Crystals of space group P-1: band gaps

The band gaps listed here for 11 crystals of space group P-1 are calculated values (PBE, SIESTA). The calculations use structures relaxed previously with PBEsol. Unlike the other columns, the mean atomic mass is fixed by the formula alone.

```
crystal     band gap (eV)  mean atomic mass (u)
Cr2WMoSi8             0.0                    51
Na2LiNi3O6            0.0                    27
Mn3OF5                0.0                    31
CrWMo2B16             0.0                    30
MnP4                  0.4                    36
In8SiGeO16            1.1                    49
Li2TiZnH8             1.3                    11
YSc2In2N5             1.4                    48
In2PO5                2.3                    43
Hf2SiSnO8             2.9                    53
Na2CaZrO4             4.3                    30
```

The table shows no clear relation between band gap and mean atomic mass. With PBE, calculated band gaps usually come out smaller than in experiment.